Using PET-OMAD-S in UPET, we computed the entropy at 298 K, elastic constant C33 and estimated Vickers hardness of 11 crystals that contain gallium. The table summarizes these results.

\begin{tabular}{lrrrr}
\hline
crystal & structure & entropy at 298 K (J/(K·mol of atoms)) & C33 (GPa) & estimated Vickers hardness (GPa) \\
\hline
Al2GaN3 & I-4m2 & 13 & 272.75 & 16.5 \\
Ga3AsN2 & I-4m2 & 23 & 173.90 & 7.8 \\
Ga2InP3 & P3m1 & 29 & 143.79 & 5.5 \\
Al2GaAsP2 & I-4m2 & 26 & 112.36 & 6.1 \\
Ga3SbP2 & I-4m2 & 31 & 99.78 & 5.4 \\
AlGa2SbP2 & I-4m2 & 29 & 99.30 & 5.4 \\
Al2GaAs3 & I-4m2 & 30 & 98.20 & 5.5 \\
AlGaIn2As4 & P-42m & 36 & 85.04 & 4.3 \\
Ga3Sb2As & I-4m2 & 37 & 79.84 & 4.5 \\
Al3GaSb4 & P-4m2 & 34 & 73.61 & 4.3 \\
AlGa2Sb3 & I-4m2 & 37 & 72.71 & 4.1 \\
\hline
\end{tabular}

Among these crystals, the elastic constant C33 is highest for Al2GaN3 (272.75 GPa). It is lowest for AlGa2Sb3 (72.71 GPa). Crystals with a higher elastic constant C33 tend to have a higher estimated Vickers hardness. The trend is not strict. Ga3SbP2 and Al2GaAs3 form an exception. Ga3SbP2 leads in elastic constant C33, with 99.78 GPa against 98.20 GPa. Its estimated Vickers hardness is lower nonetheless, with 5.4 GPa against 5.5 GPa. The 5 crystals that contain antimony have a mean elastic constant C33 of 85.05 GPa. The remaining crystals average 147.67 GPa.